Young's modulus, lattice parameter a and band gap of crystals with the spinel structure

This page collects calculated Young's modulus, lattice parameter a and band gap for 13 crystals with the spinel structure. The calculations used PBEsol in the unnamed plane-wave code.

| crystal | Young's modulus (GPa) | a (Å) | band gap (eV) |
|---|---|---|---|
| Mg2TiO4 | 210.81 | 8.3794 | 4.549 |
| MgTi2O4 | 155.41 | 8.4277 | 0.000 |
| MgRh2O4 | 138.34 | 8.5266 | 1.057 |
| MgV2O4 | 136.54 | 8.3446 | 0.000 |
| Ga2CuO4 | 127.16 | 8.3272 | 0.000 |
| Ni2CuO4 | 126.27 | 8.0756 | 0.000 |
| In2CuO4 | 107.22 | 8.9124 | 0.000 |
| Cr2CdS4 | 86.60 | 10.1503 | 0.192 |
| In2FeS4 | 86.49 | 10.5004 | 0.000 |
| ZnIn2S4 | 80.84 | 10.5827 | 1.272 |
| In2NiS4 | 69.30 | 10.3695 | 0.000 |
| MgCr2Se4 | 65.19 | 10.6078 | 0.753 |
| In2CdS4 | 63.21 | 10.8496 | 1.179 |

Mg2TiO4 has the highest Young's modulus here (210.81 GPa). In2CdS4 has the lowest (63.21 GPa). Where the lattice parameter a is larger, the Young's modulus is usually lower. MgTi2O4 breaks the pattern when set beside Ni2CuO4. Its lattice parameter a is larger (8.4277 Å against 8.0756 Å). Its Young's modulus, however, is higher (155.41 GPa against 126.27 GPa). The comparison of Mg2TiO4 with Ga2CuO4 gives one more exception. Here Mg2TiO4 has the larger lattice parameter a of the two, at 8.3794 Å compared with 8.3272 Å. But Mg2TiO4 has a higher Young's modulus, at 210.81 GPa compared with 127.16 GPa for Ga2CuO4. Mg2TiO4 and MgV2O4 have nearly the same lattice parameter a, 8.3794 Å and 8.3446 Å. Their Young's modulus differs clearly: 210.81 GPa against 136.54 GPa. Averaged over the 7 crystals that contain oxygen, the Young's modulus is 143.11 GPa. For the rest it is 75.27 GPa.